Calculations with PBEsol in the unnamed plane-wave code supply the density, minimum direct gap and effective electron mass of the 12 crystals of space group I-4 that contain nitrogen shown below. It should be understood that the mean atomic mass follows from the formula and is not a calculated result.

```
crystal,density (g/cm³),minimum direct gap (eV),mean atomic mass (u),electron mass (mₑ)
Cd2SiGeN4,6.4,1.63,47.7,0.207
Sr2SiGeN4,5.1,3.50,41.5,0.324
AlIn2BN4,6.0,1.49,40.4,0.209
MgGa2GeN4,5.3,1.94,36.6,0.186
ZnBeGe2N4,5.6,2.38,34.5,0.249
ScAl2InN4,4.5,2.78,33.7,0.312
Mg2SiSnN4,4.3,2.41,31.4,0.256
Ca2SiGeN4,4.0,3.66,29.6,0.350
Al5AsN4,3.6,1.77,26.6,0.335
Mg2SiGeN4,3.8,3.48,25.7,0.353
KH2N,1.2,1.87,13.8,0.575
NaH2N,1.3,2.05,9.8,0.471
```

As a rule, the density and the effective electron mass move in opposite directions in this table, although individual crystals may depart from this. An exception is found in Sr2SiGeN4 and Mg2SiSnN4. The density of Sr2SiGeN4 is higher (5.1 g/cm³ against 4.3 g/cm³), but its effective electron mass, at 0.324 mₑ, is larger than that of Mg2SiSnN4, at 0.256 mₑ.